For 13 crystals that contain titanium, the densities of states near the Fermi level were computed with AM05. The program used was VASP 6.6.1. The table summarises the results. The geometry of each crystal was fixed in advance by a relaxation with PBE. The column of mean atomic masses requires no calculation of this kind, since it is determined by the formula alone.

<table>
<tr><th>crystal</th><th>structure</th><th>mean atomic mass (u)</th><th>DOS within 0.2 eV of the Fermi level (states/eV per atom)</th></tr>
<tr><td>TiWO4</td><td>Cmmm</td><td>49</td><td>0.619</td></tr>
<tr><td>ZrTi3TaN5</td><td>I4mm</td><td>49</td><td>0.401</td></tr>
<tr><td>Hf3TiN4</td><td>Pm-3m</td><td>80</td><td>0.381</td></tr>
<tr><td>Hf3Ti2CN4</td><td>R3m</td><td>70</td><td>0.338</td></tr>
<tr><td>Zr3Ti2N5</td><td>C2/m</td><td>44</td><td>0.409</td></tr>
<tr><td>ZrTiSi2</td><td>Pmn2_1</td><td>49</td><td>0.311</td></tr>
<tr><td>La3Ti3Al2C2</td><td>P4mm</td><td>64</td><td>0.780</td></tr>
<tr><td>TiPtSi2</td><td>Pmn2_1</td><td>75</td><td>0.444</td></tr>
<tr><td>HfTiN</td><td>Pmn2_1</td><td>80</td><td>0.469</td></tr>
<tr><td>TiMoN2</td><td>R-3m</td><td>43</td><td>0.564</td></tr>
<tr><td>Ti3Bi</td><td>P6_3/mmc</td><td>88</td><td>1.592</td></tr>
<tr><td>ZrTiGe2</td><td>Amm2</td><td>71</td><td>0.469</td></tr>
<tr><td>HfTiN2</td><td>P-6m2</td><td>64</td><td>0.283</td></tr>
</table>

Among these crystals, the density of states near the Fermi level is highest for Ti3Bi and lowest for HfTiN2, with values of 1.592 states/eV per atom and 0.283 states/eV per atom respectively. In this table, mean atomic mass and density of states near the Fermi level show no clear relation to each other.